### Results for crystals with the fcc structure: Poisson's ratio, mean nearest-neighbour distance and density

The table lists the Poisson's ratio, mean nearest-neighbour distance and density of 12 crystals with the fcc structure, all calculated with rev-vdW-DF2 in CP2K.

```
crystal  Poisson's ratio  mean nearest-neighbour distance (Å)  density (g/cm³)
Sr                  0.25                                 4.25              2.7
Hf                  0.30                                 3.15             13.4
Au                  0.43                                 2.92             18.6
Ag                  0.36                                 2.91             10.2
Ti                  0.36                                 2.89              4.7
Al                  0.34                                 2.86              2.7
Pt                  0.39                                 2.80             20.9
Pd                  0.38                                 2.78             11.7
Re                  0.28                                 2.75             20.9
Tc                  0.30                                 2.73             11.3
Cu                  0.34                                 2.56              8.8
Mn                  0.31                                 2.47              8.5
```

Sorting the crystals by density gives no recognizable pattern in the mean nearest-neighbour distance.